**Minimum optical phonon frequency and mean nearest-neighbour distance across crystals of space group P3m1**

For 12 crystals of space group P3m1, we calculated the minimum optical phonon frequency and mean nearest-neighbour distance with PET-OMAD-S, using UPET 0.3.1, and collect the results here.

```
crystal	min. optical phonon at Γ (cm⁻¹)	mean nearest-neighbour distance (Å)
BeCdNCl	-85	1.879
TaNbSi2C4	63	1.954
ZrSi2SnC2	33	2.045
TiNbC	212	2.130
Hf2VCN2	105	2.164
RbGaSbH	71	2.167
NbMoCN	209	2.180
AlIn2SbN2	26	2.182
InB2Sb3	35	2.389
Al3Ga3Sb5P	29	2.579
ScAuSe2	63	2.581
Ga3In2AuBi6	13	2.770
```

In this set, the minimum optical phonon frequency is highest for TiNbC (212 cm⁻¹) and lowest for BeCdNCl (-85 cm⁻¹). For these crystals, knowing the minimum optical phonon frequency says little about the mean nearest-neighbour distance. Mean minimum optical phonon frequency: 161 cm⁻¹ for the 3 crystals that contain niobium, 32 cm⁻¹ for the others. Where the table lists a negative phonon frequency, read it as imaginary. The structure is then not stable in this form.